**Maximum atomic spin moment and formation energy for a set of crystals of space group Imm2 that contain aluminium**

We report calculated maximum atomic spin moment and formation energy for 14 crystals of space group Imm2 that contain aluminium. Calculations used PBE in VASP.

| crystal | max. spin moment of an atom (μB) | formation energy (eV/atom) |
|---|---|---|
| Al2GaNi2Pb5 | 0.00 | 0.067 |
| LuCr5Al7 | 0.01 | -0.176 |
| EuAl2In2 | 6.61 | -0.224 |
| Ta4Al7Co | 0.54 | -0.234 |
| YV5Al7 | 0.00 | -0.235 |
| ZrAl5Ni2Cu5 | 0.00 | -0.357 |
| LuAl7Fe5 | 2.20 | -0.397 |
| YAl7Fe5 | 2.22 | -0.400 |
| LuAl7FeCo4 | 2.21 | -0.461 |
| Ti8Al15Co7 | 0.00 | -0.551 |
| ScAl7Ni5 | 0.00 | -0.588 |
| LaCeAl2Si2 | 0.79 | -0.629 |
| LaPrAl2Si2 | 2.03 | -0.671 |
| AlCoAgO3 | 2.50 | -1.366 |

Within this table, formation energy does not follow maximum atomic spin moment in any evident way.